## Calculated values of effective hole mass and formation energy for crystals of space group I-4m2 that contain phosphorus

This table collects our r2SCAN results for the effective hole mass and formation energy of 15 crystals of space group I-4m2 that contain phosphorus. We run all calculations in the unnamed plane-wave code.

```
crystal	hole mass (mₑ)	formation energy (eV/atom)
Sc2AsPO8	2.97	-2.820
GaIn4As2P3	0.12	-0.386
AlGa4P5	0.25	-0.568
AlGaSbP	0.18	-0.363
Y2CuPSe2	1.12	-1.254
Al5As2P3	0.36	-0.696
AlGa2In2P5	0.25	-0.488
Al2In3P5	0.27	-0.505
Al2CuPSe2	0.55	-0.744
AlGa4As3P2	0.19	-0.512
Al3As2P	0.30	-0.665
Ga2CuPSe2	0.25	-0.548
GaIn2As2P	0.09	-0.391
Ga2CuPS2	0.41	-0.645
In3AsP2	0.12	-0.376
```

As a tendency, the table pairs a larger effective hole mass with a lower formation energy. The tendency does not hold for AlGaSbP and GaIn2As2P. Although AlGaSbP has the larger effective hole mass of the two, 0.18 mₑ against 0.09 mₑ, its formation energy of −0.363 eV/atom is higher than the −0.391 eV/atom of GaIn2As2P. Likewise, AlGa2In2P5 shows the larger effective hole mass (0.25 mₑ, compared with 0.19 mₑ for AlGa4As3P2), while its formation energy is higher: −0.488 eV/atom against −0.512 eV/atom for AlGa4As3P2.